## Calculated density, volume per atom and band gap of crystals of space group Pmm2

For 9 crystals of space group Pmm2, the table gives the density, volume per atom and band gap, as calculated with r2SCAN in the unnamed plane-wave code. The mean atomic mass follows directly from the formula and was not calculated.

| crystal | density (g/cm³) | volume per atom (Å³) | band gap (eV) | mean atomic mass (u) |
|---|---|---|---|---|
| Au6GeSn | 15.45 | 18.4 | 0.00 | 171.64 |
| RuW2MoC4 | 12.45 | 10.2 | 0.00 | 76.59 |
| Zn3Ag3Sn2 | 8.40 | 18.7 | 0.00 | 94.65 |
| BaTi2PbO6 | 6.86 | 13.0 | 2.45 | 53.63 |
| ZnHgSeS | 6.47 | 24.2 | 0.51 | 94.25 |
| CaTi2PbO6 | 5.62 | 13.0 | 2.81 | 43.90 |
| CdPbSeS | 5.58 | 32.1 | 1.15 | 107.66 |
| Sr2VInS6 | 3.57 | 24.8 | 0.18 | 53.34 |
| Zr3TiS8 | 3.29 | 24.3 | 1.10 | 48.17 |

In most cases, the crystal with the larger volume per atom has the lower density. Counterexample: Zn3Ag3Sn2 and CaTi2PbO6. Volume per atom: 18.7 Å³ and 13.0 Å³. Density: 8.40 g/cm³ and 5.62 g/cm³. So Zn3Ag3Sn2 has the larger volume per atom and yet the higher density. Density is mean atomic mass over volume per atom. For Zn3Ag3Sn2 the numerator is 94.65 u, for CaTi2PbO6 it is 43.90 u, and this difference outweighs the larger volume per atom of Zn3Ag3Sn2. Hence Zn3Ag3Sn2 is denser than CaTi2PbO6. For the 4 crystals that contain sulfur, the volume per atom averages 26.4 Å³. For the remaining crystals it averages 14.7 Å³.